**Elastic constant C33 and longitudinal speed of sound for a set of crystals of space group I4/m**

Using the unnamed code with r2SCAN, elastic constant C33 and longitudinal speed of sound were computed for 14 crystals of space group I4/m, and these values make up the table below. The mean atomic mass is not a calculated result: it follows directly from the formula.

| crystal | mean atomic mass (u) | C33 (GPa) | longitudinal speed of sound (km/s) |
|---|---|---|---|
| YSc4N5 | 33.88 | 386.01 | 9.3 |
| Ni4W | 83.72 | 346.16 | 5.7 |
| Co4W | 83.91 | 275.74 | 5.6 |
| Sr2LiRuO6 | 37.92 | 125.06 | 5.3 |
| Ti5Se4 | 61.69 | 167.24 | 5.2 |
| Nb5Se4 | 86.71 | 204.55 | 5.1 |
| Ba2AgSbO6 | 60.03 | 122.87 | 5.0 |
| CrPd4 | 95.54 | 198.44 | 4.6 |
| Cu4W | 87.60 | 270.75 | 4.6 |
| Zr5Se4 | 85.78 | 149.89 | 4.5 |
| TaPt4 | 192.25 | 373.96 | 4.4 |
| TaAg4 | 122.49 | 165.80 | 3.9 |
| Hf5Se4 | 134.26 | 172.40 | 3.9 |
| Au4W | 194.34 | 209.14 | 3.5 |

Reading down the column, YSc4N5 has the highest longitudinal speed of sound, 9.3 km/s, and Au4W the lowest, 3.5 km/s. If the rows are compared pairwise, the one with the higher longitudinal speed of sound usually has the lower mean atomic mass. Against the tendency, Co4W combines a higher longitudinal speed of sound than Ba2AgSbO6 (5.6 km/s against 5.0 km/s) with a mean atomic mass that is higher (83.91 u against 60.03 u). Consider the series Ti5Se4 5.2 km/s, Zr5Se4 4.5 km/s, Hf5Se4 3.9 km/s. One element is replaced by the next heavier member of its group each time, and each step lowers the longitudinal speed of sound.